I calculated the band gap on the k-point mesh, volume per atom and maximum atomic spin moment of 8 crystals that contain oxygen with PBE+U in VASP 6.6.1, and the results are in the table below. Zero stands for any gap under 0.1 eV.

```
crystal      structure  gap on the k-point mesh (eV)  volume per atom (Å³)  max. spin moment of an atom (μB)
Cs2Ni2Bi2O7      P-3m1                          1.98                  21.7                              2.04
CsKMnO3           Cmcm                          1.06                  18.2                              3.02
RbMn3As5O19         Cm                          0.73                  15.0                              3.24
Ba3VMnO7          I4mm                          0.00                  14.3                              3.63
Cs3V3C2O12       P-62m                          0.00                  14.2                              0.94
Fe2NiP2O8       P2_1/c                          3.71                  11.8                              3.76
Mg3FeRh8O16         Cm                          1.10                  11.5                              3.70
Mn8ZnCo3O16      P-4m2                          0.00                  11.1                              3.87
```

Taking the 4 crystals that contain manganese on their own, their band gap on the k-point mesh averages 0.45 eV, against 1.70 eV for the rest. In this table, the band gap on the k-point mesh and the volume per atom are not related in any clear way.

These results don't settle whether the crystals can be made. Some of them exist only on paper.